Lattice parameter c and volume per atom of crystals of space group R3c, calculated values

Listed in this table are 6 crystals of space group R3c, together with their lattice parameter c and volume per atom. All values were calculated with LDA using ABINIT.

```
crystal  c (Å)  volume per atom (Å³)
YScO3    14.07                  12.2
ScInO3   14.26                  11.8
AlGaO3   13.04                   8.8
ScAlO3   12.95                   9.4
AlInO3   13.16                   9.8
AlBiO3   13.06                  10.6
```

The largest volume per atom in the table belongs to YScO3 (12.2 Å³). The smallest is that of AlGaO3 (8.8 Å³). Taken as a whole, the table shows a larger lattice parameter c for crystals whose volume per atom is larger. An exception is found in YScO3 and ScInO3. The volume per atom of YScO3 is larger (12.2 Å³ against 11.8 Å³), but its lattice parameter c, at 14.07 Å, is smaller than that of ScInO3, at 14.26 Å. The 3 crystals that contain scandium have a mean volume per atom of 11.1 Å³, while the remaining crystals have a mean of 9.7 Å³.